# Computed net spin moments per atom of crystals that contain nickel

The table lists the net spin moments per atom of 12 crystals that contain nickel, which we calculate with BEEF-vdW in VASP. Before these calculations, we relax the crystal structures with PBEsol. The column for mean atomic mass follows directly from each formula and involves no calculation of the crystal.

```
crystal,structure,net moment per atom (μB),mean atomic mass (u)
ZnNi12Ge3,Im-3m,0.12,61.72
InNi3,P6_3/mmc,0.12,72.72
Ca4CoNiO6,C2/m,0.13,31.16
ZnNi6Ge,P4/mmm,0.18,61.27
Ni2Pt12Ru,I4/m,0.24,170.63
Zn3Ni12Ge,Im-3m,0.26,60.82
ZnNi3,Cu3Au type,0.30,60.36
CoNi2Pt12,I4/m,0.45,167.82
CoNi,WC type,1.14,58.81
Co5Ni4,I4/mmm,1.17,58.83
Co3Ni2,P-3m1,1.23,58.84
Fe3Ni2Pt,Pmma,1.60,80.00
```

Across the table, the net spin moment per atom gives no clear guide to the mean atomic mass. The mean net spin moment per atom reaches 0.21 μB among the 4 crystals that contain zinc and 0.76 μB among the rest.